# Single layers: effective hole mass, ionisation energy and effective electron mass

Calculations with PBE in GPAW were carried out for 6 single layers. The table gives the resulting effective hole mass, ionisation energy and effective electron mass. The geometries were not relaxed in these calculations but taken from an earlier relaxation with r2SCAN.

| crystal | hole mass (mₑ) | ionisation energy (eV) | electron mass (mₑ) |
|---|---|---|---|
| VReS4 | 3.029 | 5.631 | 0.52 |
| VReSe4 | 1.491 | 5.173 | 0.60 |
| VReTe4 | 1.153 | 4.799 | 0.80 |
| Sb2TeSe2 | 0.707 | 5.271 | 0.10 |
| ZrSn2S6 | 0.345 | 6.590 | 0.68 |
| ZrSn2Se5S | 0.320 | 5.857 | 0.52 |

For these crystals, knowing the effective electron mass gives little indication of the ionisation energy. Of the crystals in the table, VReTe4 has the largest effective electron mass (0.80 mₑ) and Sb2TeSe2 the smallest (0.10 mₑ). Averaged over the 3 crystals that contain selenium, the effective electron mass is 0.41 mₑ. For the others the average is 0.67 mₑ.